### Formation energy and mean nearest-neighbour distance, computed for crystals of space group Pmm2

This table lists formation energy and mean nearest-neighbour distance for 9 crystals of space group Pmm2, all calculated with PBE in VASP.

| crystal | formation energy (eV/atom) | mean nearest-neighbour distance (Å) |
|---|---|---|
| Cu6B2C3O3 | 0.1482 | 1.7169 |
| WMoO6 | −2.0541 | 1.8244 |
| ZrHfH2 | −0.4099 | 2.0215 |
| Si3GeSnC3 | 0.1668 | 2.0285 |
| CaHfSnPbO6 | −2.3740 | 2.1356 |
| Ti2NbNiSi8 | −0.3427 | 2.4809 |
| In4SbAs2P | −0.1908 | 2.6580 |
| Rh3Ir | 0.0298 | 2.7049 |
| Na2Ca2SbAs | −0.5228 | 2.9464 |

Si3GeSnC3 has the highest formation energy here, 0.1668 eV/atom. At the other end is CaHfSnPbO6, with −2.3740 eV/atom. Between formation energy and mean nearest-neighbour distance there's no clear relation in this table. The 3 crystals that contain oxygen have a mean formation energy of −1.4266 eV/atom, the rest −0.2116 eV/atom.